**Comparing mean nearest-neighbour distance, minimum direct gap, layer spacing and interlayer binding energy in sheets that contain sulfur**

What the table holds is the mean nearest-neighbour distance, minimum direct gap, layer spacing and interlayer binding energy of 7 sheets that contain sulfur, and every value comes from a PBE+D3(BJ) calculation run in VASP.

\begin{tabular}{lrrrrr}
\hline
crystal & form & mean nearest-neighbour distance (Å) & minimum direct gap (eV) & layer spacing (Å) & binding energy of the two layers (J/m²) \\
\hline
GaInS2 & parallel, S over S & 2.4425 & 1.66 & 8.5606 & 0.1871 \\
Al2SeS & turned 180°, Se over S & 2.3830 & 2.53 & 8.5749 & 0.1908 \\
MoS2 & parallel, S over Mo & 2.4003 & 1.70 & 6.0264 & 0.5023 \\
In2SeS & turned 180°, Se over S & 2.5980 & 1.35 & 8.9384 & 0.1826 \\
WSeS & turned 180°, Se over S & 2.4544 & 1.17 & 6.8078 & 0.3784 \\
GaInSeS & parallel, Se over Ga & 2.5115 & 1.13 & 8.0943 & 0.2852 \\
Bi2S3 & turned 180°, S over S & 2.7763 & 1.11 & 10.1507 & 0.1952 \\
\hline
\end{tabular}

Nothing in the table has an interlayer binding energy above that of MoS2, 0.5023 J/m², or below that of In2SeS, 0.1826 J/m². On the whole, interlayer binding energy and layer spacing pull in opposite directions, in the sense that crystals whose interlayer binding energy is higher mostly have a smaller layer spacing. One exception is Bi2S3 against GaInS2: Bi2S3 has the higher interlayer binding energy (0.1952 J/m² against 0.1871 J/m²), yet its layer spacing is larger, 10.1507 Å against 8.5606 Å.